For 13 crystals that contain barium, the maximum atomic spin moments were calculated with r2SCAN, using VASP 6.6.1, and the results are collected in the table. All calculations start from structures that were relaxed earlier with PBE+U. The mean atomic mass in the table is not a calculated result but follows directly from the formula.

| crystal | structure | max. spin moment of an atom (μB) | mean atomic mass (u) |
|---|---|---|---|
| Ba4Fe8CoO17 | C2 | 4.1 | 44 |
| Ba3FeNiO6 | R-3c | 4.0 | 57 |
| BaV3FeO10 | P-1 | 4.0 | 34 |
| BaMnCoF7 | C2 | 3.8 | 38 |
| BaFe4O6 | C2/m | 3.8 | 42 |
| Ba2FeSi2O7 | P-42_1m | 3.6 | 42 |
| Ba3VMnO7 | I4mm | 3.4 | 52 |
| Ba3MgMnO6 | R-3c | 2.9 | 53 |
| BaNaCrF6 | P-31c | 2.9 | 36 |
| BaSr2Co2O6 | I4/mmm | 2.7 | 48 |
| BaV2O5 | C2 | 1.0 | 40 |
| Ba3Ti2VO9 | C222_1 | 0.9 | 47 |
| Ba2VRhO6 | Fm-3m | 0.0 | 52 |

The largest maximum atomic spin moment in this set belongs to Ba4Fe8CoO17 (4.1 μB) and the smallest to Ba2VRhO6 (0.0 μB). For this set of crystals, knowing the maximum atomic spin moment says little about the mean atomic mass.